Below are the Debye temperature, Young's modulus and bulk modulus of 8 crystals of space group Cm. All values come from MACE-MPA-0 calculations run in MACE.

```
crystal      elastic Debye temperature (K)  Young's modulus (GPa)  bulk modulus (GPa)
Zn2CdHg3Te6                          155.6                  39.40                36.7
GaInAs2                              241.2                  63.76                55.3
Ba3SrCu4O8                           333.8                  94.55                81.7
Zr2Ta3NbN3                           390.4                 237.68               233.9
TaNb2CoRu8                           403.8                 270.52               257.4
TaNbC2                               418.5                 232.50               312.6
SiGeSN2                              514.6                 130.72                84.5
TaW2Si4Ge2                           525.5                 380.64               227.2
```

There is a tendency for a higher Debye temperature to come with a higher Young's modulus, with some exceptions. The trend does not hold for SiGeSN2 and Zr2Ta3NbN3. The Debye temperature is 514.6 K for SiGeSN2 and 390.4 K for Zr2Ta3NbN3, while the Young's modulus is 130.72 GPa for SiGeSN2, which is lower than the 237.68 GPa of Zr2Ta3NbN3. The mean Young's modulus is 280.33 GPa for the group of 4 crystals that contain tantalum, against 82.11 GPa outside that group. Of all the crystals listed, TaW2Si4Ge2 has the highest Young's modulus at 380.64 GPa, while Zn2CdHg3Te6 has the lowest at 39.40 GPa.